**A table of volume per atom and lattice parameter b for crystals of space group P2/m that contain tin**

This table shows the volume per atom and lattice parameter b of 10 crystals of space group P2/m that contain tin. None of the values is measured: all were calculated in SIESTA with PBEsol.

```
crystal     volume per atom (Å³)   b (Å)
Si2GeSnO8                   9.43  2.9016
Cu4SiSnO8                  10.13  2.9274
Cd4SiSnO8                  11.83  3.0912
GeSn3O8                    11.83  3.1928
Ni2CuPdSn4                 17.93  4.0204
Ni2CuAgSn4                 18.43  4.0388
Ni2CuAuSn4                 18.40  4.0609
CuAu3Sn4                   21.64  4.3269
InAu2PdSn4                 23.45  4.3384
Sn6Te5Se                   30.83  4.4372
```

Crystals with a larger lattice parameter b tend to have a larger volume per atom as well. Ni2CuAuSn4 and Ni2CuAgSn4 are one example that goes against this tendency. Ni2CuAuSn4 has the larger lattice parameter b (4.0609 Å against 4.0388 Å), but its volume per atom is smaller: 18.40 Å³ against 18.43 Å³.